### Computed values for sheets that contain phosphorus: energy above the bulk, minimum direct gap and electron affinity

Calculations with PBE+D3(BJ) in Quantum ESPRESSO 7.5 give the energy above the bulk, minimum direct gap and electron affinity of the 9 sheets that contain phosphorus listed in the table below.

| crystal | form | energy above the bulk (J/m²) | minimum direct gap (eV) | electron affinity (eV) |
|---|---|---|---|---|
| AlB3P2N2 | single layer | 0.38 | 2.34 | 3.6 |
| P2Se3 | 2 layers | 0.41 | 1.75 | 3.7 |
| Al2PCl | 2 layers | 0.15 | 1.80 | 5.4 |
| P2S3 | single layer | 0.30 | 2.24 | 3.4 |
| InCuP2Se6 | 2 layers | 0.29 | 0.79 | 4.8 |
| SiP | single layer | 0.37 | 1.87 | 3.9 |
| GeP | 3 layers | 0.56 | 0.82 | 4.2 |
| LiPH2O2 | 2 layers | 0.23 | 5.36 | 0.9 |
| ZnPS3 | 3 layers | 0.34 | 2.38 | 3.9 |

On the whole, the electron affinity is smaller where the minimum direct gap is larger. This is a tendency, not a strict law. Al2PCl is an exception: its minimum direct gap is larger than that of GeP (1.80 eV against 0.82 eV), yet its electron affinity is larger, 5.4 eV against 4.2 eV.